### Germanium-doped crystals that contain nitrogen, calculated distance to the site's neighbours and change in volume per atom

For 8 germanium-doped crystals that contain nitrogen, the distance to the site's neighbours and change in volume per atom were computed at the SevenNet-0 level in SevenNet and are listed here.

```json
[
  {"crystal": "Al3AsPN", "crystal structure": "P3m1", "defect": "Ge-doped, cell of 48 atoms", "mean distance to neighbours (Å)": 2.4913, "change in volume (%)": -0.06},
  {"crystal": "ScInN2", "crystal structure": "R-3m", "defect": "Ge-doped, cell of 28 atoms", "mean distance to neighbours (Å)": 2.5834, "change in volume (%)": 6.80},
  {"crystal": "Si3N4", "crystal structure": "I-43d", "defect": "Ge-doped, cell of 28 atoms", "mean distance to neighbours (Å)": 2.2298, "change in volume (%)": 6.65},
  {"crystal": "BN", "crystal structure": "wurtzite", "defect": "Ge-doped, cell of 36 atoms", "mean distance to neighbours (Å)": 1.7480, "change in volume (%)": 3.42},
  {"crystal": "Al2Ga3In3N8", "crystal structure": "Cm", "defect": "Ge-doped, cell of 32 atoms", "mean distance to neighbours (Å)": 1.9766, "change in volume (%)": 0.38},
  {"crystal": "Al2GaN3", "crystal structure": "Cm", "defect": "Ge-doped, cell of 36 atoms", "mean distance to neighbours (Å)": 1.9055, "change in volume (%)": 0.43},
  {"crystal": "Sc3AlN4", "crystal structure": "R-3m", "defect": "Ge-doped, cell of 32 atoms", "mean distance to neighbours (Å)": 2.1185, "change in volume (%)": 0.13},
  {"crystal": "ScGaInN3", "crystal structure": "P3m1", "defect": "Ge-doped, cell of 24 atoms", "mean distance to neighbours (Å)": 1.9595, "change in volume (%)": -0.78}
]
```

At the top of the range for change in volume per atom was Ge-doped ScInN2 with 6.80 %. At the bottom was Ge-doped ScGaInN3 with −0.78 %. We found no clear connection between the change in volume per atom and the distance to the site's neighbours of these crystals.